# Computed Fermi velocities of crystals of three elements

For 13 crystals of three elements, the Fermi velocities were calculated with PBE in CP2K and collected in the table below. All crystal structures came from an earlier relaxation with PBEsol. The mean atomic mass in the table was not a result of the calculations but followed from the formula.

```
crystal  structure  mean atomic mass (u)  mean Fermi velocity (×10⁵ m/s)
LiNiO2        R-3m                    24                           1.865
Nb2AsP       P-6m2                    73                           2.989
TiZn2Pd     P4/mmm                    71                           3.442
TiNbRu2     P4/mmm                    86                           3.572
CoCuAg        P3m1                    77                           4.062
WSiC2         P3m1                    59                           4.619
AgAuPd2       Pmm2                   129                           5.221
NiCu2Ag       R-3m                    73                           5.333
ZnIrAs2        R3m                   102                           5.621
Ir2SiGe     P4/mmm                   121                           6.028
Ti2CN       P4/mmm                    30                           6.080
Al2CdPt      P-3m1                    90                           7.285
Al2CuAg      P-6m2                    56                           8.648
```

The Fermi velocity was highest for Al2CuAg and lowest for LiNiO2, with values of 8.648 ×10⁵ m/s and 1.865 ×10⁵ m/s. The mean atomic mass and the Fermi velocity showed no clear relation in this table.